### Calculated lattice parameter c and density of crystals of space group P2/m that contain fluorine

We begin with a table of 10 crystals of space group P2/m that contain fluorine and their lattice parameter c and density. The values come from calculations with PET-MAD-S 1.6, carried out in UPET 0.3.1.

| crystal | c (Å) | density (g/cm³) |
|---|---|---|
| LuScF6 | 6.529 | 5.40 |
| La4H2N3F | 6.977 | 6.00 |
| LaScF6 | 6.785 | 4.18 |
| LaYF6 | 7.062 | 4.39 |
| La4N3F3 | 7.137 | 6.21 |
| LaLuF6 | 6.987 | 5.65 |
| BaSiF6 | 6.983 | 4.24 |
| BaSnF6 | 7.552 | 4.73 |
| AlSbP2F2 | 5.705 | 3.59 |
| NaLi2F3 | 7.371 | 2.71 |

No clear connection between the lattice parameter c and the density can be seen among the crystals listed. La4H2N3F and BaSiF6 have nearly the same lattice parameter c (6.977 Å and 6.983 Å), but clearly different densities: 6.00 g/cm³ and 4.24 g/cm³.